### Calculated minimum direct gaps for crystals that contain tin

We calculate the minimum direct gaps of 13 crystals that contain tin with PBEsol in FLEUR MaX-R8.1 and collect the values in the table below. The calculations start from structures already relaxed with r2SCAN. The mean atomic mass does not come from the calculations. It follows from the formula.

| crystal | mean atomic mass (u) | minimum direct gap (eV) |
|---|---|---|
| Sr2ZrSnO6 (Fm-3m) | 48.12 | 4.1 |
| Hf3SnO8 (C2/m) | 65.18 | 2.7 |
| Hf2SiSnO8 (Imm2) | 52.65 | 2.6 |
| CsSnI2Br (Pmmm) | 117.06 | 1.6 |
| NaSnN (P6_3mc) | 51.90 | 1.3 |
| Al2SnPbO6 (I-42m) | 47.59 | 1.3 |
| MgCdSnS3 (P3m1) | 58.60 | 1.1 |
| GeSn3O8 (Cmmm) | 46.40 | 1.0 |
| SnO2 (rutile) | 50.24 | 0.9 |
| Si3Sn (C2/m) | 50.74 | 0.5 |
| Si3Sn (Cmcm) | 50.74 | 0.4 |
| HfPtSn2Se8 (C2/m) | 103.56 | 0.2 |
| GeSn4PbTe6 (C2/m) | 126.69 | 0.2 |

The minimum direct gap and the mean atomic mass show no clear relation in this table. The mean minimum direct gap is 2.1 eV for the 6 crystals that contain oxygen and 0.8 eV for all others.